## Calculated elastic constant C33 and longitudinal speed of sound for a set of crystals that contain selenium

The table below lists the elastic constant C33 and longitudinal speed of sound of 15 crystals that contain selenium. All values were calculated with PET-OMAD-S+D3(BJ) in UPET 0.3.1.

```
crystal      structure  C33 (GPa)  longitudinal speed of sound (km/s)
AsPTe2Se           R3m      67.06                               3.757
Mg6TeSe3S2        P3m1      73.81                               4.570
InCd2CuSe4       I-42m      75.46                               3.751
CdSe          wurtzite      86.61                               3.544
ZnCdSe2           P3m1     107.48                               3.854
ZnHgSe2           P3m1     109.03                               3.428
Zn5CdTe3Se3       P3m1     112.15                               3.824
Zn5Te2Se2S         R3m     115.26                               4.201
Zn2BeSeS2        I-4m2     116.54                               5.467
Zn3TeSe2        P6_3mc     120.35                               4.092
Zn6TeSe3S2        P3m1     126.25                               4.470
Mg5TeSe4          I4/m     135.86                               5.184
NaTaSeS          P-6m2     141.67                               4.563
NaVSeS           P-6m2     151.21                               5.655
GaBiSeO6          P312     198.52                               5.888
```

The elastic constant C33 and the longitudinal speed of sound vary largely in the same direction: a higher elastic constant C33 usually coincides with a higher longitudinal speed of sound. One deviation concerns Zn5CdTe3Se3 and Mg6TeSe3S2. The elastic constant C33 is higher for Zn5CdTe3Se3, at 112.15 GPa against 73.81 GPa, but the longitudinal speed of sound of Zn5CdTe3Se3, 3.824 km/s, is lower than that of Mg6TeSe3S2, 4.570 km/s. In the comparison of ZnHgSe2 with AsPTe2Se, the expected relation is again not observed: ZnHgSe2 shows the higher elastic constant C33 (109.03 GPa versus 67.06 GPa), and yet its longitudinal speed of sound of 3.428 km/s is lower than the value of 3.757 km/s for AsPTe2Se.